### Calculated outward shift of the neighbours and defect formation energy for point defects in crystals that contain arsenic

We ran PET-OMAD-S calculations in UPET on 15 point defects in crystals that contain arsenic, and what you see in the table are the resulting outward shift of the neighbours and defect formation energy.

| crystal | crystal structure | defect | mean outward shift of neighbours (Å) | defect formation energy (eV) |
|---|---|---|---|---|
| In2SbAs | P-4m2 | In vacancy, cell of 31 atoms | -0.464 | 2.3 |
| GaIn6As7 | Cm | In vacancy (site 1 of 6), cell of 27 atoms | -0.425 | 3.1 |
| GaB2As2N | P3m1 | B-on-Ga antisite, cell of 54 atoms | -0.305 | 1.5 |
| Ga2SbAs | P-4m2 | Ga-on-Sb antisite, cell of 32 atoms | -0.162 | 1.2 |
| Al2Ga2AsN3 | Pm | N vacancy (site 1 of 3), cell of 31 atoms | -0.117 | 2.9 |
| Al3SbAs2 | P3m1 | Al-on-Sb antisite, cell of 24 atoms | -0.061 | 2.2 |
| Ga3Bi2As | Imm2 | Ga-on-As antisite, cell of 30 atoms | -0.058 | 1.0 |
| GaIn2As3 | Imm2 | Ga-on-As antisite (next to 2 Ga and 2 In), −1% biaxial strain in the (001) plane, cell of 30 atoms | -0.039 | 1.7 |
| Re3As2S3 | P-62m | Re vacancy, cell of 23 atoms | 0.000 | -0.7 |
| GaInAs2 | R3m | As-on-Ga antisite, cell of 28 atoms | 0.094 | 1.7 |
| Ga3Sb2As | Imm2 | As-on-Ga antisite (next to 2 As and 2 Sb), cell of 30 atoms | 0.094 | 1.4 |
| In3SbAsP | Pm | In-on-As antisite (site 1 of 2), cell of 24 atoms | 0.107 | 1.7 |
| Ga2InSbAs2 | P3m1 | In-on-As antisite (next to 1 Ga and 3 In), cell of 24 atoms | 0.117 | 2.0 |
| In3AsP2 | P3m1 | In-on-P antisite (site 2 of 4), cell of 36 atoms | 0.187 | 2.3 |
| BaSrPd4As4 | C2/m | As vacancy (site 2 of 2), cell of 29 atoms | 0.264 | 1.7 |

For defect formation energy and outward shift of the neighbours, there's no clear pattern across the table. For outward shift of the neighbours, the two ends are the As vacancy in BaSrPd4As4 at 0.264 Å and the In vacancy in In2SbAs at -0.464 Å.

Here every defect is neutral, and the pure elements serve as the source and sink for the exchanged atoms.